**Computed density of states near the Fermi level and mean nearest-neighbour distance, crystals of three elements**

This data set lists the density of states near the Fermi level and mean nearest-neighbour distance of 9 crystals of three elements. All values were calculated with AM05 in SIESTA 5.4.2.

| crystal | structure | DOS within 0.2 eV of the Fermi level (states/eV per atom) | mean nearest-neighbour distance (Å) |
|---|---|---|---|
| InAuSb2 | C2/m | 0.45 | 2.8435 |
| CuPbO2 | P4/mmm | 0.38 | 2.1326 |
| AlRu2Mo | Heusler | 1.11 | 2.6247 |
| GaNi5P | P4/mmm | 0.19 | 2.2961 |
| CaCo2Ge2 | I4/mmm | 0.46 | 2.4628 |
| SrMgH4 | P4/mmm | 0.06 | 2.2399 |
| BeNiO2 | P3m1 | 0.27 | 1.7129 |
| Co3NiSi4 | R3 | 0.39 | 2.3065 |
| NiAuSn2 | P-6m2 | 0.40 | 2.6004 |

As a rule, though not without exception, a higher density of states near the Fermi level is accompanied by a larger mean nearest-neighbour distance in this set. CuPbO2 and GaNi5P go against this tendency. The density of states near the Fermi level of CuPbO2 is higher (0.38 states/eV per atom compared with 0.19 states/eV per atom), but its mean nearest-neighbour distance, at 2.1326 Å, is smaller than the 2.2961 Å of GaNi5P.